The following table covers 6 crystals that contain zirconium and gives their volume per atom and density as calculated with PET-MAD-S 1.6+D3(BJ) in UPET 0.3.1. We take the mean atomic mass from the formula. It is not a calculation result.

| crystal | structure | volume per atom (Å³) | density (g/cm³) | mean atomic mass (u) |
|---|---|---|---|---|
| ZrSnSe3S | Cm | 25.4 | 5.215 | 79.82 |
| ZrHfS4 | P-4m2 | 20.6 | 5.354 | 66.33 |
| ZrSi3O8 | Fmm2 | 20.3 | 2.066 | 25.29 |
| SrZrO3 | I4/mcm | 13.8 | 5.478 | 45.37 |
| ZrO2 | fluorite | 10.9 | 6.280 | 41.07 |
| ZrSiO4 | P2_1 | 9.9 | 5.104 | 30.55 |

In general, where the volume per atom is larger, the mean atomic mass is higher too. ZrSi3O8 and ZrO2 go the other way. ZrSi3O8 has the larger volume per atom, 20.3 Å³ against 10.9 Å³, and still its mean atomic mass is lower, 25.29 u against 41.07 u. ZrHfS4 and ZrSi3O8 share almost the same volume per atom (20.6 Å³, 20.3 Å³) and still differ clearly in mean atomic mass (66.33 u, 25.29 u). The volume per atom ranges from 9.9 Å³ for ZrSiO4 up to 25.4 Å³ for ZrSnSe3S.